Worked example: elastic constant C11 and Young's modulus of crystals that contain cadmium

We start with a table of 11 crystals that contain cadmium. Its columns show the elastic constant C11 and Young's modulus, each calculated with SevenNet 0.13.0 at the SevenNet-l3i5 level.

| crystal | structure | C11 (GPa) | Young's modulus (GPa) |
|---|---|---|---|
| Mg3Zn2CdO6 | P3m1 | 166.40 | 97.73 |
| Cd2Ru2O7 | Fd-3m | 246.25 | 171.20 |
| NaEuCd2 | P4/mmm | 23.99 | 20.79 |
| CdSe | rock salt | 102.64 | 71.39 |
| Mn2Cd2Te3Se | P3m1 | 65.27 | 29.06 |
| CdFeCoPb | P4mm | 108.50 | 52.36 |
| ZnCdCu2O4 | P4/mmm | 198.89 | 129.97 |
| ZnCd5Se3S3 | P3m1 | 68.32 | 41.13 |
| CdFeIrPb | P4mm | 140.88 | 49.54 |
| CdSnAs2 | I-42d | 64.73 | 43.78 |
| Li4Cd2SnPb | R-3m | 47.84 | 20.19 |

As a rule, crystals with a higher elastic constant C11 also have a higher Young's modulus, though there are exceptions. Not every pair follows this. The Young's modulus of CdFeIrPb (49.54 GPa) is lower than that of CdSe (71.39 GPa), even though CdFeIrPb has a higher elastic constant C11, 140.88 GPa against 102.64 GPa.